Each row is one of 10 crystals that contain cadmium. The columns give the elastic constant C33, mean nearest-neighbour distance and Debye temperature. These were calculated in the unnamed code with PBEsol. These calculations do not show whether all of these crystals can be made. Some exist only on paper.

| crystal | structure | C33 (GPa) | mean nearest-neighbour distance (Å) | elastic Debye temperature (K) |
|---|---|---|---|---|
| CdWN2 | P6_3/mmc | 283.73 | 2.190 | 375.5 |
| MgCdGe2P4 | I-4 | 89.79 | 2.383 | 350.8 |
| CdPbO3 | R-3 | 139.76 | 2.171 | 289.9 |
| CdAg2SiS4 | I-42m | 85.65 | 2.283 | 239.2 |
| Cd5S4O | I-4m2 | 70.77 | 2.429 | 212.4 |
| Cd6Se5S | P3m1 | 84.32 | 2.603 | 184.7 |
| CdAg2GeSe4 | I-42m | 69.35 | 2.479 | 182.5 |
| ZnCd5Te4Se2 | P3m1 | 78.81 | 2.689 | 172.3 |
| CdTe | wurtzite | 70.41 | 2.809 | 158.1 |
| HgCdTe2 | R3m | 67.94 | 2.813 | 147.2 |

Crystals with a larger mean nearest-neighbour distance mostly have a lower Debye temperature. The tendency does not hold for CdWN2 and CdPbO3. The mean nearest-neighbour distance of CdWN2 is larger (2.190 Å, against 2.171 Å for CdPbO3). Its Debye temperature is higher (375.5 K, against 289.9 K).